Calculated bulk modulus and transverse speed of sound of crystals of space group Immm

Here are 7 crystals of space group Immm with their bulk modulus and transverse speed of sound, all calculated with PBEsol in the unnamed code.

| crystal | bulk modulus (GPa) | transverse speed of sound (km/s) |
|---|---|---|
| Li2PtO2 | 99 | 2.45 |
| Al2InFe3Co6 | 202 | 3.40 |
| Mg2SnTe3 | 49 | 2.22 |
| Mg2SnSe3 | 60 | 2.58 |
| Mg2SnS3 | 70 | 3.21 |
| IrRu3O8 | 290 | 3.48 |
| Hf3WO8 | 235 | 2.94 |

The bulk modulus is highest for IrRu3O8, at 290 GPa, and lowest for Mg2SnTe3, at 49 GPa. Crystals with a higher bulk modulus mostly have a higher transverse speed of sound as well, though not without exception. Compare Li2PtO2 with Mg2SnSe3. The bulk modulus is 99 GPa for Li2PtO2 and 60 GPa for Mg2SnSe3. The transverse speed of sound is 2.45 km/s and 2.58 km/s. So Li2PtO2 has the higher bulk modulus and yet the lower transverse speed of sound. The crystals that contain tin (3 of them) have a mean bulk modulus of 60 GPa, the others one of 206 GPa.